For 9 crystals that contain germanium, the density and volume per atom were calculated with PBEsol using the unnamed code. The values are given below. No calculation is needed for the mean atomic mass, which is fixed by the formula of each crystal.

| crystal | structure | density (g/cm³) | mean atomic mass (u) | volume per atom (Å³) |
|---|---|---|---|---|
| GeBi2Te3Se | Imm2 | 7.1 | 136.1 | 31.7 |
| La3Ge2N3O4 | I-4m2 | 7.4 | 55.7 | 12.5 |
| GeSnS4 | I-4 | 3.5 | 53.3 | 25.6 |
| MoGeC2 | R3m | 6.5 | 48.2 | 12.3 |
| GeSn2C5 | P3m1 | 6.1 | 46.3 | 12.6 |
| Si4Ge3C | P-43m | 4.0 | 42.8 | 17.9 |
| HfTiSiGeO8 | Pm | 6.3 | 37.9 | 10.0 |
| Na6WGeO8 | P2 | 4.6 | 32.7 | 11.8 |
| Li13Ge5 | P-3m1 | 2.9 | 25.2 | 14.6 |

On the whole, density increases along with mean atomic mass: where the mean atomic mass is higher, the density is usually higher too. An exception is found for GeSnS4 and HfTiSiGeO8: GeSnS4 has the higher mean atomic mass of the two (53.3 u against 37.9 u), yet its density is lower (3.5 g/cm³ against 6.3 g/cm³). Although the atoms of GeSnS4 are heavier than those of HfTiSiGeO8, GeSnS4 has the lower density. The reason is the volume per atom, which is 25.6 Å³ for GeSnS4 and 10.0 Å³ for HfTiSiGeO8, and density is mean atomic mass divided by that volume. The lowest density is obtained for Li13Ge5 (2.9 g/cm³) and the highest density for La3Ge2N3O4 (7.4 g/cm³).